### Table of product of resistivity and mean free path, density and density of states near the Fermi level for crystals that contain copper

The table lists the product of resistivity and mean free path, density and density of states near the Fermi level of 12 crystals that contain copper, calculated with PBEsol in VASP 6.6.1.

| crystal | resistivity × mean free path (×10⁻¹⁶ Ω m²) | density (g/cm³) | DOS within 0.2 eV of the Fermi level (states/eV per atom) |
|---|---|---|---|
| Cu2Mo (P6/mmm) | 7.7 | 9.8 | 0.86 |
| Al3NiCuPt (P3m1) | 12.2 | 8.5 | 0.25 |
| NiCuSn2 (P-3m1) | 9.4 | 8.5 | 0.39 |
| InCu2 (P4/nmm) | 6.9 | 8.8 | 0.37 |
| TlCu2Te2 (I4/mmm) | 23.1 | 8.3 | 0.32 |
| CuRu3 (P-6m2) | 6.3 | 11.7 | 0.71 |
| SrCuAgGe2 (I-4m2) | 13.6 | 6.9 | 0.31 |
| NiCuIrRu (P4mm) | 8.4 | 13.9 | 0.87 |
| CuAgPt (P3m1) | 8.9 | 14.1 | 0.36 |
| InCu4Au (F-43m) | 9.1 | 11.3 | 0.38 |
| Al2NiCu (P3m1) | 9.5 | 5.6 | 0.43 |
| KCu2Se2 (I4/mmm) | 24.1 | 5.2 | 0.51 |

- At the top of the range of product of resistivity and mean free path is KCu2Se2 with 24.1 ×10⁻¹⁶ Ω m². At the bottom is CuRu3 with 6.3 ×10⁻¹⁶ Ω m².
- A higher density mostly goes with a smaller product of resistivity and mean free path in this table.
- The tendency does not hold for CuAgPt and InCu2: CuAgPt has the higher density, 14.1 g/cm³ against 8.8 g/cm³, but a larger product of resistivity and mean free path, 8.9 ×10⁻¹⁶ Ω m² against 6.9 ×10⁻¹⁶ Ω m².